The density of states near the Fermi level, lattice parameter b and volume per atom shown below for 15 crystals of space group Pm that contain germanium were calculated with LDA, with every run done in GPAW.

| crystal | DOS within 0.2 eV of the Fermi level (states/eV per atom) | b (Å) | volume per atom (Å³) |
|---|---|---|---|
| ZrTiSiGe | 0.272 | 3.7133 | 16.12 |
| HfTiSiGe | 0.251 | 3.7059 | 15.85 |
| PdPt3Si2Ge2 | 0.248 | 3.5974 | 15.18 |
| TiNbSiGe | 0.558 | 3.6817 | 15.05 |
| TiTaSiGe | 0.531 | 3.6954 | 14.98 |
| Pt4Si3Ge | 0.230 | 3.6100 | 14.97 |
| PdPt3Si3Ge | 0.234 | 3.5798 | 14.87 |
| Pd2Pt2Si3Ge | 0.252 | 3.5592 | 14.78 |
| Pd4Si3Ge | 0.276 | 3.4700 | 14.59 |
| Ni2Pd2Si3Ge | 0.247 | 3.3908 | 13.29 |
| Ni3PdSiGe3 | 0.308 | 3.4100 | 13.15 |
| Ni4SiGe3 | 0.280 | 3.3764 | 12.44 |
| Ni4PtGe3 | 0.489 | 3.8552 | 12.44 |
| Ni4Si3Ge | 0.262 | 3.3384 | 11.86 |
| CoNi3Si3Ge | 0.264 | 3.2375 | 11.76 |

CoNi3Si3Ge and ZrTiSiGe mark the lower and upper limits of the volume per atom, with 11.76 Å³ and 16.12 Å³ respectively. Where the lattice parameter b is larger, the volume per atom is usually larger too. Compare Ni4PtGe3 and PdPt3Si2Ge2. The lattice parameter b of Ni4PtGe3 (3.8552 Å) is larger than that of PdPt3Si2Ge2 (3.5974 Å), but the volume per atom of Ni4PtGe3 (12.44 Å³) is smaller than that of PdPt3Si2Ge2 (15.18 Å³). If we split the table into crystals that contain nickel and those that do not, the 6 in the first group have a mean volume per atom of 12.49 Å³ and the rest a mean of 15.15 Å³.